Fermi velocity, maximum atomic spin moment and density of states near the Fermi level for crystals of space group R-3m: calculated values

We computed Fermi velocity, maximum atomic spin moment and density of states near the Fermi level with r2SCAN in VASP 6.6.1 for 9 crystals of space group R-3m, and the table gives the results. For the structures, we relied on a prior relaxation with LDA.

```
crystal	mean Fermi velocity (×10⁵ m/s)	max. spin moment of an atom (μB)	DOS within 0.2 eV of the Fermi level (states/eV per atom)
Fe2CO	1.8	2.1	0.846
MnW3	4.6	2.3	0.675
NiPt	5.5	0.9	0.657
NiPd	4.7	0.9	0.649
FeW3	5.4	2.6	0.573
NbCrN2	4.8	2.4	0.451
Fe3Rh	5.5	2.8	0.407
NaSmS2	1.1	4.9	0.355
Fe3Co	6.3	2.6	0.309
```

For most of these crystals, a higher density of states near the Fermi level goes along with a smaller maximum atomic spin moment. The tendency does not hold for MnW3 compared with NiPd. Although the density of states near the Fermi level of MnW3 is higher, at 0.675 states/eV per atom against 0.649 states/eV per atom, its maximum atomic spin moment of 2.3 μB is larger than the 0.9 μB of NiPd.